This brief covers 13 crystals that contain phosphorus. Their maximum zone-centre phonon frequency without LO shift, bulk modulus and Debye temperature, as listed in the table, were calculated with r2SCAN in the unnamed code. The mean atomic mass requires no calculation beyond the formula and is given for reference.

```
crystal     structure  mean atomic mass (u)  max. phonon at Γ, no LO shift (cm⁻¹)  bulk modulus (GPa)  elastic Debye temperature (K)
MoP2           Cmc2_1                    53                                535.56               181.8                         641.42
MoP         NiAs type                    63                                457.62               226.2                         620.92
GaAlP2          P-4m2                    40                                438.49                89.2                         496.26
NaScZn4P4        P2/m                    45                                343.21                77.1                         436.35
Mn2FeP6C6       P-31m                    28                               1414.33                91.8                         430.27
AlPO4             I-4                    20                               1117.17                21.3                         422.94
Ga2AsP         Pmn2_1                    61                                370.99                79.6                         392.82
AlGa2In3P6       P31m                    58                                413.99                76.0                         367.62
InBSbP            R3m                    70                                677.73                76.6                         359.88
AlGaSbP          Pmm2                    62                                396.55                68.4                         357.63
GaPO4             I-4                    27                               1063.37                26.2                         340.64
InP          wurtzite                    73                                332.19                68.1                         301.66
AuPS4             I-4                    59                                521.39                26.4                         203.97
```

Among the crystals listed, MoP has the highest bulk modulus (226.2 GPa) and AlPO4 the lowest (21.3 GPa). As a rule, though not without exception, the crystals with a higher bulk modulus also show a higher Debye temperature. The tendency does not hold for AlGaSbP compared with AlPO4. Although the bulk modulus of AlGaSbP is higher, 68.4 GPa as opposed to 21.3 GPa, its Debye temperature of 357.63 K is lower than the 422.94 K of AlPO4.